### Calculated minimum direct gaps: crystals of three elements

Calculated minimum direct gaps are given here for 7 crystals of three elements. The method is GLLB-SC, and the program is GPAW 26.7.0. Relaxation of the structures was done separately, with PBE+D3(BJ). The mean atomic mass is taken from the formula, not from the calculations.

| crystal | mean atomic mass (u) | minimum direct gap (eV) |
|---|---|---|
| ZrIN (Pmmn) | 77.4 | 2.620 |
| AlIO (Pmmn) | 56.6 | 3.705 |
| BiSI (Pnma) | 122.6 | 3.133 |
| Zr2HfSe6 (R-3) | 92.8 | 1.475 |
| HfI2F2 (Cmmm) | 94.1 | 3.178 |
| KNbCl6 (F-43m) | 43.1 | 3.709 |
| AlAuCl4 (C2/m) | 61.0 | 3.290 |

The minimum direct gap and the mean atomic mass tend to move in opposite directions in this table. Compare BiSI with Zr2HfSe6. The minimum direct gap of BiSI is larger: 3.133 eV against 1.475 eV. The mean atomic mass of BiSI is higher: 122.6 u against 92.8 u. The minimum direct gap ranges from 1.475 eV for Zr2HfSe6 to 3.709 eV for KNbCl6.